## Computed values of density and lattice parameter a for crystals of space group P-43m that contain arsenic

The following table contains calculated density and lattice parameter a for 15 crystals of space group P-43m that contain arsenic. The calculations used PET-OMat-S+D3(BJ) as implemented in UPET. The column of mean atomic mass depends only on the formula of each crystal, not on the calculations.

| crystal | mean atomic mass (u) | density (g/cm³) | a (Å) |
|---|---|---|---|
| In4Sb3As | 112.44 | 5.59 | 6.441 |
| In4SbAs3 | 100.73 | 5.54 | 6.227 |
| In4As3P | 89.38 | 5.33 | 6.060 |
| GaIn3As4 | 89.23 | 5.46 | 6.010 |
| In4AsP3 | 78.39 | 4.95 | 5.948 |
| Ga4SbAs3 | 78.18 | 5.32 | 5.800 |
| Ga3InAs4 | 77.96 | 5.32 | 5.796 |
| Al4Sb3As | 68.52 | 4.14 | 6.033 |
| Ga3AlAs4 | 66.98 | 4.86 | 5.680 |
| Ga4As3P | 66.83 | 4.99 | 5.623 |
| Al3InAs4 | 61.93 | 4.27 | 5.774 |
| Al4SbAs3 | 56.81 | 3.88 | 5.793 |
| GaAl3As4 | 56.29 | 4.10 | 5.673 |
| Al4As3P | 45.46 | 3.41 | 5.613 |
| Al4AsP3 | 34.47 | 2.75 | 5.504 |

The lattice parameter a is largest for In4Sb3As, at 6.441 Å, and smallest for Al4AsP3, at 5.504 Å. Where the lattice parameter a is larger, the mean atomic mass is mostly higher too. Contrary to this tendency, the mean atomic mass of Al4Sb3As (68.52 u) is lower than that of In4AsP3 (78.39 u), even though the lattice parameter a of Al4Sb3As (6.033 Å) is larger than that of In4AsP3 (5.948 Å). Averaged over the 7 crystals that contain indium, the lattice parameter a is 6.037 Å. Over the other crystals it is 5.715 Å. Along Al4SbAs3 5.793 Å, Ga4SbAs3 5.800 Å, In4SbAs3 6.227 Å, one element descends its group, and each step raises the lattice parameter a.